The table lists the elastic constant C13, lattice parameter a, basal-plane Drude plasma energy and Debye temperature of 9 crystals of space group P4mm that contain rhodium, all calculated with PBEsol in the unnamed code.

```json
[
  {"crystal": "TaAlCoRh", "C13 (GPa)": 173, "a (Å)": 2.830, "basal-plane Drude plasma energy (eV)": 5.2, "elastic Debye temperature (K)": 422.75},
  {"crystal": "TiAlCuRh", "C13 (GPa)": 148, "a (Å)": 2.911, "basal-plane Drude plasma energy (eV)": 4.3, "elastic Debye temperature (K)": 431.41},
  {"crystal": "TiAlCoRh", "C13 (GPa)": 153, "a (Å)": 3.002, "basal-plane Drude plasma energy (eV)": 3.7, "elastic Debye temperature (K)": 443.03},
  {"crystal": "TiTaAlRh", "C13 (GPa)": 120, "a (Å)": 2.841, "basal-plane Drude plasma energy (eV)": 3.8, "elastic Debye temperature (K)": 399.23},
  {"crystal": "PtRhIr2", "C13 (GPa)": 235, "a (Å)": 2.712, "basal-plane Drude plasma energy (eV)": 8.2, "elastic Debye temperature (K)": 410.11},
  {"crystal": "NbAlCuRh", "C13 (GPa)": 148, "a (Å)": 2.872, "basal-plane Drude plasma energy (eV)": 5.5, "elastic Debye temperature (K)": 454.88},
  {"crystal": "TaAl3Rh2", "C13 (GPa)": 151, "a (Å)": 2.987, "basal-plane Drude plasma energy (eV)": 2.7, "elastic Debye temperature (K)": 392.50},
  {"crystal": "Al3NiPtRh", "C13 (GPa)": 179, "a (Å)": 2.931, "basal-plane Drude plasma energy (eV)": 5.4, "elastic Debye temperature (K)": 381.93},
  {"crystal": "Al3NiRhIr", "C13 (GPa)": 183, "a (Å)": 2.956, "basal-plane Drude plasma energy (eV)": 4.9, "elastic Debye temperature (K)": 437.91}
]
```

At the top of the range in lattice parameter a stands TiAlCoRh with 3.002 Å. At the bottom stands PtRhIr2 with 2.712 Å. The table shows a tendency for the lattice parameter a to decrease as the basal-plane Drude plasma energy increases. Compare Al3NiPtRh with TiTaAlRh: the basal-plane Drude plasma energy of Al3NiPtRh, 5.4 eV, exceeds that of TiTaAlRh, 3.8 eV, yet the lattice parameter a of Al3NiPtRh, 2.931 Å, is larger than the 2.841 Å of TiTaAlRh.